Summary of band gap and mean nearest-neighbour distance across single layers

The table lists band gap and mean nearest-neighbour distance for 9 single layers, calculated with r2SCAN in the unnamed code.

```
crystal       band gap (eV)  mean nearest-neighbour distance (Å)
Bi2Se3                 1.46                               2.7709
ReWO6                  0.00                               1.7944
InSe                   1.95                               2.6509
ZnGa2Se4               0.91                               2.4099
PbSeO3                 4.32                               1.8199
WTe2                   1.11                               2.7276
Al2Cl5F                6.23                               2.1441
CdPb2Br6               3.48                               2.8626
Nb2GaInSe4S4           0.37                               2.4349
```

No clear link between the band gap and the mean nearest-neighbour distance is visible here. The mean nearest-neighbour distance ranges from 1.7944 Å for ReWO6 to 2.8626 Å for CdPb2Br6.